We calculated the Fermi velocity and density of states near the Fermi level of 7 crystals of space group P-3m1. The method was LDA, and the program was Quantum ESPRESSO. All calculations start from structures that PBE had already relaxed. The mean atomic mass is derived from the formula of each crystal. It is not an output of the calculations.

```
crystal,mean Fermi velocity (×10⁵ m/s),DOS within 0.2 eV of the Fermi level (states/eV per atom),mean atomic mass (u)
Cu2Pt,8.006,0.4,107
HfMoP2,3.857,0.4,84
WMoN2,7.224,0.4,77
CoMoP2,3.900,0.6,54
CoNiTe2,3.310,0.8,93
Ni2Pd,2.427,1.8,75
PdPt2,3.358,1.9,166
```

In this table, the density of states near the Fermi level mostly falls as the Fermi velocity rises. A few crystals may depart from this. The trend does not hold for CoMoP2 and HfMoP2. CoMoP2 has a higher Fermi velocity than HfMoP2 (3.900 ×10⁵ m/s and 3.857 ×10⁵ m/s). Its density of states near the Fermi level of 0.6 states/eV per atom is still higher than the 0.4 states/eV per atom of HfMoP2. Of all crystals listed, Cu2Pt has the highest Fermi velocity (8.006 ×10⁵ m/s). Ni2Pd has the lowest Fermi velocity (2.427 ×10⁵ m/s). The Fermi velocity of CoNiTe2 (3.310 ×10⁵ m/s) is close to that of PdPt2 (3.358 ×10⁵ m/s). The density of states near the Fermi level, however, is 0.8 states/eV per atom for CoNiTe2 and 1.9 states/eV per atom for PdPt2.